Calculated work function and density of states near the Fermi level of films that contain antimony

The table lists the work function and density of states near the Fermi level of 12 films that contain antimony, as calculated with r2SCAN in VASP.

| crystal | crystal structure | film | work function (eV) | DOS within 0.2 eV of the Fermi level (states/eV per atom) |
|---|---|---|---|---|
| Rb2SbCl6(111) | Fm-3m | 5.8 Å | 5.248 | 0.39 |
| InAuSb2(11-20) | P3m1 | 4.3 Å | 4.959 | 0.72 |
| In3SbTe2(100) | Immm | 8.6 Å | 4.512 | 0.26 |
| LaPd2Sb2(100) | P4/nmm | 4.6 Å | 4.329 | 0.52 |
| ThSb2(100) | P4/nmm | 10.9 Å | 4.169 | 0.48 |
| SrCu2Sb2(110) | P4/nmm | 4.5 Å | 3.927 | 0.38 |
| MgCuSb(110) | half-Heusler | 4.4 Å | 3.735 | 0.13 |
| SrHfSb2(11-20) | R-3m | 6.3 Å | 3.670 | 0.84 |
| Zr2Sb(100) | I4/mmm | 10.2 Å | 3.560 | 0.95 |
| YScSb(100) | P4/nmm | 4.3 Å | 3.413 | 1.44 |
| La2Sb(100) | I4/mmm | 6.9 Å | 2.742 | 1.45 |
| Sc2Sb(101) | P4/nmm | 7.3 Å | 2.485 | 0.94 |

In most cases, the work function is smaller where the density of states near the Fermi level is higher. An exception is formed by InAuSb2(11-20) and MgCuSb(110): InAuSb2(11-20) has the higher density of states near the Fermi level (0.72 states/eV per atom against 0.13 states/eV per atom), yet its work function is larger (4.959 eV against 3.735 eV). Among the crystals listed, La2Sb(100) has the highest density of states near the Fermi level, at 1.45 states/eV per atom, and MgCuSb(110) the lowest, at 0.13 states/eV per atom.